Longitudinal speed of sound and Young's modulus of crystals of space group Imm2

Here are 10 crystals of space group Imm2. We calculated their longitudinal speed of sound and Young's modulus with PET-OMat-S, using UPET.

```
crystal     longitudinal speed of sound (km/s)  Young's modulus (GPa)
In3SbAs2                                 3.675                  56.59
Co3Re                                    5.477                 289.19
Zn2HgTe3                                 3.196                  48.20
Cd3SeS2                                  3.852                  44.91
NbNiPt                                   5.027                 224.94
NiPdPtSi6                                4.926                  40.19
In7As2P3N2                               4.478                  81.17
CoNiRu                                   5.904                 300.29
In5As3P2                                 4.214                  71.88
MnZn2Te3                                 3.467                  42.52
```

Now compare the longitudinal speed of sound with the Young's modulus. A higher longitudinal speed of sound mostly comes with a higher Young's modulus. The trend isn't perfect. Compare NiPdPtSi6 with In3SbAs2. Longitudinal speed of sound: 4.926 km/s and 3.675 km/s. Young's modulus: 40.19 GPa and 56.59 GPa. So NiPdPtSi6 has the higher longitudinal speed of sound, but its Young's modulus is lower.